Listed below are the band gap, volume per atom and Debye temperature of 10 crystals of three elements, as calculated with LDA in SIESTA.

\begin{tabular}{lrrr}
\hline
crystal & band gap (eV) & volume per atom (Å³) & elastic Debye temperature (K) \\
\hline
BSbO4 (I4\_1/amd) & 1.1 & 9.2 & 698 \\
LiBiO3 (R3c) & 0.7 & 11.4 & 424 \\
LiGa2Ni (Heusler) & 0.0 & 12.0 & 400 \\
Na7LiS4 (P-43m) & 2.7 & 21.2 & 374 \\
Si6SnPb (R3m) & 0.0 & 23.4 & 353 \\
NbPbO3 (cubic perovskite) & 0.0 & 13.0 & 320 \\
VGe2Sb (R3m) & 0.0 & 19.1 & 258 \\
MgCdSe2 (P-4m2) & 1.5 & 26.7 & 204 \\
InAgSe2 (I-42d) & 0.0 & 27.0 & 172 \\
CsNa2Bi (Heusler) & 0.2 & 31.7 & 155 \\
\hline
\end{tabular}

The Debye temperature is highest for BSbO4 (698 K) and lowest for CsNa2Bi (155 K). In most cases, the Debye temperature is lower where the volume per atom is larger.

An exception to this tendency is provided by Na7LiS4 and NbPbO3: Na7LiS4 has the larger volume per atom of the two (21.2 Å³ against 13.0 Å³), yet its Debye temperature (374 K) is higher than that of NbPbO3 (320 K). When the table is divided into the 3 crystals that contain oxygen and the others, mean Debye temperatures of 481 K and 274 K are found, respectively.